### Table of mean nearest-neighbour distance and effective electron mass for crystals that contain carbon

Here are 13 crystals that contain carbon with their mean nearest-neighbour distance and effective electron mass, calculated with MS2 using GPAW 26.7.0. Unlike the other columns, the mean atomic mass is simply worked out from the formula.

| crystal | mean nearest-neighbour distance (Å) | electron mass (mₑ) | mean atomic mass (u) |
|---|---|---|---|
| In4SeC2S (I-4) | 2.298 | 0.06 | 74 |
| SnC (zinc blende) | 2.181 | 0.07 | 65 |
| SnC (P6_3mc) | 2.180 | 0.08 | 65 |
| HfC (zinc blende) | 2.172 | 0.45 | 95 |
| Ga2CS (R3m) | 2.090 | 0.32 | 46 |
| Al4SeC2S (I-4) | 2.080 | 0.32 | 30 |
| TiC (zinc blende) | 2.043 | 0.48 | 30 |
| Al4SeCN2 (I-42m) | 1.998 | 0.22 | 28 |
| GeC (P6_3mc) | 1.982 | 0.38 | 42 |
| SiC (zinc blende) | 1.890 | 0.29 | 20 |
| SiC (P6_3mc) | 1.888 | 0.53 | 20 |
| SiC (wurtzite) | 1.886 | 0.36 | 20 |
| NaCNO (R3m) | 1.505 | 0.64 | 16 |

In terms of effective electron mass, the range runs from 0.06 mₑ for In4SeC2S up to 0.64 mₑ for NaCNO. Crystals with a larger effective electron mass mostly have a smaller mean nearest-neighbour distance, though not in every case. HfC doesn't follow this. Its effective electron mass is larger than that of SiC (zinc blende) (0.45 mₑ against 0.29 mₑ), yet its mean nearest-neighbour distance, 2.172 Å, is larger than the 1.890 Å of SiC (zinc blende). The same goes for TiC compared with SiC (wurtzite). Its effective electron mass is larger, 0.48 mₑ versus 0.36 mₑ, but its mean nearest-neighbour distance, at 2.043 Å, is larger than the 1.886 Å of SiC (wurtzite).